Here we collect electron affinity and band gap of 8 films that contain arsenic, each value calculated with LDA using CP2K. We take structures that were relaxed beforehand with r2SCAN, not with the method of these calculations.

```
crystal	crystal structure	film	electron affinity (eV)	band gap (eV)
Al2GaInSbAs3(010)	Cm	4.2 Å	3.760	1.663
GaAlAs2(100)	Pmn2_1	10.1 Å	4.372	0.817
Al2AsN(010)	Cm	8.9 Å	4.050	0.482
Al2In3As5(11-20)	R3m	4.2 Å	3.717	1.711
In5As4P(100)	I-4m2	6.4 Å	4.633	0.442
ZnAsS(010)	Pnma	3.7 Å	4.221	0.931
Al4SbAs3(010)	Cm	10.3 Å	4.517	0.744
Ga5As2P3(100)	C2	17.5 Å	3.834	1.004
```

The table shows the electron affinity mostly running against the band gap: larger band gap, smaller electron affinity. GaAlAs2(100) and Al2AsN(010) do not fit the tendency. With the larger band gap (0.817 eV against 0.482 eV), GaAlAs2(100) still has the larger electron affinity (4.372 eV against 4.050 eV). The electron affinity is largest for In5As4P(100) (4.633 eV) and smallest for Al2In3As5(11-20) (3.717 eV).